The table below gives the density, density of states near the Fermi level and volume per atom of 10 crystals that contain arsenic, which I calculated with OFR2 in VASP.

```
crystal	structure	density (g/cm³)	DOS within 0.2 eV of the Fermi level (states/eV per atom)	volume per atom (Å³)
B2AsN	Pmn2_1	4.761	0.033	9.638
Ti3AsO2	P-3m1	5.874	0.793	11.803
WAs2	C2/m	10.943	0.385	16.878
WAs2	Cmc2_1	10.884	0.199	16.969
Cu3AsS4	P-43m	4.527	0.312	18.054
GaAs	rock salt	6.472	0.542	18.555
Ca2Cu2AsP	P-6m2	4.626	0.127	18.734
AlBSbAs	R3m	4.619	0.171	21.076
MgSn2As2	R-3m	5.831	0.252	23.441
Ba2Cu2AsP	P-6m2	5.980	0.128	23.494
```

The volume per atom is largest for Ba2Cu2AsP and smallest for B2AsN. In this set, knowing the density of states near the Fermi level of a crystal tells little about its volume per atom.